Results for crystals of space group C2/m: net spin moments per atom

The table below lists the net spin moments per atom of 14 crystals of space group C2/m, calculated with PBEsol in GPAW 26.7.0. Structural relaxation was done beforehand, with PBE. The mean atomic mass is determined by the formula and does not depend on the calculations.

| crystal | mean atomic mass (u) | net moment per atom (μB) |
|---|---|---|
| MgFeS2O8 | 22.7 | 0.333 |
| LiCrO2 | 22.7 | 0.000 |
| LiNiO2 | 24.4 | 0.250 |
| NaFeO2 | 27.7 | 0.000 |
| CuCrO2 | 36.9 | 0.000 |
| FeRuSb2O6 | 49.6 | 0.457 |
| FeNi | 57.3 | 1.627 |
| Fe3CoNi2 | 57.3 | 1.758 |
| MnCdS2 | 57.9 | 0.000 |
| Ba2RuSnO6 | 59.0 | 0.181 |
| MnSnS2 | 59.4 | 0.000 |
| MnPbS2 | 81.6 | 0.000 |
| Co3Bi2S2 | 94.1 | 0.103 |
| TiWSn6 | 118.0 | 0.038 |

For this set of crystals, the mean atomic mass neither rises nor falls consistently with the net spin moment per atom.